Formation energy, volume per atom and density of crystals that contain tin

The formation energy, volume per atom and density shown for these 14 crystals that contain tin come from PET-MAD-S 1.6 calculations run in UPET. Unlike the other columns, the mean atomic mass follows directly from the formula.

| crystal | formation energy (eV/atom) | volume per atom (Å³) | mean atomic mass (u) | density (g/cm³) |
|---|---|---|---|---|
| HfSn (R-3m) | −0.15 | 22.05 | 149 | 11.2 |
| In2Ag7Au5Sn2 (I-42m) | −0.04 | 18.75 | 138 | 12.2 |
| SnPbSeS (P3m1) | −0.50 | 28.51 | 109 | 6.4 |
| CsSnAs (P6_3mc) | −0.49 | 36.13 | 109 | 5.0 |
| SrSn2 (P4_332) | −0.43 | 34.61 | 108 | 5.2 |
| HfSiSnC (P3m1) | 0.62 | 18.88 | 84 | 7.4 |
| Ge2SnSe3 (P-3m1) | −0.22 | 24.03 | 83 | 5.8 |
| Mg4Cu3AuSn4 (P-43m) | −0.26 | 20.36 | 80 | 6.5 |
| Ge3Sn3C2 (R3m) | 0.69 | 20.77 | 75 | 6.0 |
| Si3Ge4Sn (Amm2) | 0.06 | 23.12 | 62 | 4.4 |
| Si6Ge9Sn (P3m1) | 0.04 | 22.45 | 59 | 4.4 |
| AgSnF6 (P-1) | −2.14 | 14.60 | 43 | 4.8 |
| Mg4SnN4 (P-43m) | −0.45 | 12.99 | 30 | 3.9 |
| Si8GeSnC10 (R3m) | −0.09 | 11.08 | 27 | 4.0 |

In most cases, a crystal with a higher mean atomic mass also has a higher density. Compared with Mg4Cu3AuSn4, CsSnAs has the higher mean atomic mass (109 u against 80 u) and still the lower density (5.0 g/cm³ against 6.5 g/cm³).

Because density is the mean atomic mass divided by the volume per atom, the larger volume per atom of CsSnAs decides the comparison. It is 36.13 Å³, against 20.36 Å³ for Mg4Cu3AuSn4, so CsSnAs is the less dense of the two in spite of its heavier atoms. In2Ag7Au5Sn2 has the highest density in the table (12.2 g/cm³). The lowest belongs to Mg4SnN4 (3.9 g/cm³).